# Computed band gaps for crystals that contain boron

The band gaps of 11 crystals that contain boron were computed at the r2SCAN level with GPAW. The table below gives the results. The crystal structures had been relaxed with r2SCAN+D3(BJ) before these calculations. The mean atomic masses were derived from the formulas alone.

| crystal | band gap (eV) | mean atomic mass (u) |
|---|---|---|
| AlB3As4 (Imm2) | 0.8 | 44.89 |
| B4PN3 (R-3m) | 2.9 | 14.53 |
| AlB6N7 (Fmm2) | 3.7 | 13.56 |
| InBN2 (Pmm2) | 0.2 | 38.41 |
| AlGa3B2N6 (Cm) | 2.0 | 28.48 |
| GaBN2 (Pmm2) | 2.5 | 27.14 |
| AlB3P4 (Imm2) | 0.9 | 22.91 |
| AlB3N4 (Imm2) | 3.5 | 14.43 |
| AlBN2 (Pmm2) | 3.0 | 16.45 |
| AlB7P8 (Pmm2) | 0.4 | 21.90 |
| AlGaBN3 (Cm) | 2.0 | 24.92 |

The largest band gap in the table belonged to AlB6N7 (3.7 eV), the smallest to InBN2 (0.2 eV). The band gap mostly fell as the mean atomic mass rose across the table. AlGa3B2N6 and AlB7P8 went against this tendency. AlGa3B2N6 had the higher mean atomic mass (28.48 u against 21.90 u), yet its band gap (2.0 eV) was larger than that of AlB7P8 (0.4 eV). The series AlB3N4 3.5 eV, AlB3P4 0.9 eV, AlB3As4 0.8 eV differed in one element only, taken down a group, and the band gap dropped at each step. The 8 crystals that contain nitrogen had a mean band gap of 2.5 eV. The others had a mean of 0.7 eV.